Below are 18 aluminium vacancies with their defect formation energy and density of states near the Fermi level, each calculated with PBE using the unnamed code.

```
crystal      crystal structure                                                                  defect  defect formation energy (eV)  DOS within 0.4 eV of the Fermi level (states/eV per atom)
Al2Ga2AsN3                  Cm                              Al vacancy (next to 4 N), cell of 31 atoms                          4.34                                                       0.20
Al6CoIr5                  Cmmm              Al vacancy (next to 6 Al, 1 Co and 7 Ir), cell of 35 atoms                          2.19                                                       0.21
Al2CuIr                   Cmme                             Al vacancy (12-fold site), cell of 31 atoms                          2.10                                                       0.22
Al5Mo                     R-3c                   Al vacancy (next to 10 Al and 2 Mo), cell of 35 atoms                          0.77                                                       0.22
AlCu                      C2/m                    Al vacancy (next to 6 Al and 6 Cu), cell of 29 atoms                          0.61                                                       0.24
AlCu3                    Fm-3m                                            Al vacancy, cell of 31 atoms                          1.79                                                       0.28
Hf4AlN3               P6_3/mmc                                            Al vacancy, cell of 47 atoms                          3.30                                                       0.32
ScHf3Al12                 P4mm                              Al vacancy (site 1 of 8), cell of 31 atoms                          1.96                                                       0.35
Al4Cu3                    C2/m                    Al vacancy (next to 7 Al and 5 Cu), cell of 34 atoms                          0.56                                                       0.35
TiAl6Mo                   C2/m              Al vacancy (next to 8 Al, 2 Mo and 2 Ti), cell of 23 atoms                          1.73                                                       0.40
Sc3Al2InSb6               P4mm                              Al vacancy (site 1 of 2), cell of 47 atoms                          0.32                                                       0.45
AlIn6                     C2/m                                            Al vacancy, cell of 34 atoms                         -0.19                                                       0.47
TiAl2Co3                  Pmma                              Al vacancy (site 1 of 2), cell of 23 atoms                          3.21                                                       0.50
Y2AlSi2                   Immm                                            Al vacancy, cell of 34 atoms                          1.98                                                       0.51
Al4Ni3                    C2/m                              Al vacancy (site 1 of 2), cell of 34 atoms                          2.35                                                       0.52
AlNi                      R-3m  Al vacancy, +1.6% biaxial strain in the (0001) plane, cell of 31 atoms                          2.03                                                       0.56
AlFe3                    Fm-3m                                            Al vacancy, cell of 31 atoms                          2.49                                                       0.86
Zr2Al                   I4/mcm                                            Al vacancy, cell of 23 atoms                          2.22                                                       1.10
```

Of all the crystals listed, the Al vacancy in Al2Ga2AsN3 has the highest defect formation energy (4.34 eV) and the Al vacancy in AlIn6 the lowest (-0.19 eV). We see no clear trend linking the defect formation energy to the density of states near the Fermi level in this set. A similar defect formation energy does not mean a similar density of states near the Fermi level. For the Al vacancy in Al6CoIr5 and the Al vacancy in Zr2Al the defect formation energy is 2.19 eV and 2.22 eV, but the density of states near the Fermi level is 0.21 states/eV per atom and 1.10 states/eV per atom. The defects are neutral, and their energies are for atoms exchanged with the pure elements.